**Crystals of three elements: minimum direct gaps**

The table lists minimum direct gaps for 11 crystals of three elements, calculated with PBE+D4 in VASP 6.6.1. The crystal structures used here had been relaxed beforehand with PBE+D3(BJ). The mean atomic mass is not a result of the calculations, but follows directly from the chemical formula.

```
crystal           minimum direct gap (eV)  mean atomic mass (u)
AlBN2 (P-6m2)                        2.01                    16
GaInS2 (R3m)                         0.94                    62
Ga2SeS (C2/m)                        1.18                    63
Ga3InSe4 (P3m1)                      0.61                    80
AuBiF4 (Cmmm)                        0.52                    80
CuTe2Cl (P2_1/c)                     0.74                    89
In3Se2S (Cm)                         0.47                    89
In4Se3S (P3m1)                       0.40                    91
AuBiBr4 (Cmmm)                       0.52                   121
Bi4Te3Se3 (P2/m)                     0.16                   146
Bi3SbTe6 (Cm)                        0.16                   151
```

In most pairs of crystals, the one with the larger minimum direct gap has the lower mean atomic mass. The comparison of CuTe2Cl with AuBiF4 runs against the tendency: the minimum direct gap of CuTe2Cl is larger (0.74 eV against 0.52 eV), whereas its mean atomic mass is higher (89 u against 80 u). Averaged over the 4 crystals that contain bismuth, the minimum direct gap is 0.34 eV, while the remaining crystals average 0.91 eV.